Crystals of space group I4/mmm that contain oxygen: band gaps

Calculations with HSE06@PBE in GPAW 26.7.0 gave band gaps for 9 crystals of space group I4/mmm that contain oxygen. The results are listed below. Before these calculations, the structures had been relaxed with PBEsol. The column for mean atomic mass is not a result of the calculations. It is taken from the formula.

| crystal | mean atomic mass (u) | band gap (eV) |
|---|---|---|
| CaO2 | 24.03 | 5.2 |
| Mg2ZnO3 | 27.00 | 4.3 |
| SrO2 | 39.87 | 4.8 |
| CaLi2Ta2O7 | 43.99 | 4.0 |
| K4Br2O | 47.46 | 2.5 |
| Sr2SnO4 | 51.14 | 4.5 |
| BaO2 | 56.44 | 3.9 |
| Ta2O5 | 63.13 | 3.5 |
| Ba4Bi2O | 140.47 | 1.1 |

CaO2 has the largest band gap in the table, 5.2 eV. The smallest band gap belongs to Ba4Bi2O, with 1.1 eV. A larger band gap mostly goes with a lower mean atomic mass.

Sr2SnO4 and CaLi2Ta2O7 break the trend. The band gap is larger for Sr2SnO4 (4.5 eV) than for CaLi2Ta2O7 (4.0 eV). The mean atomic mass is higher for Sr2SnO4 (51.14 u) than for CaLi2Ta2O7 (43.99 u). Series with one element moving down a group: CaO2 5.2 eV, SrO2 4.8 eV, BaO2 3.9 eV. The band gap falls at each step.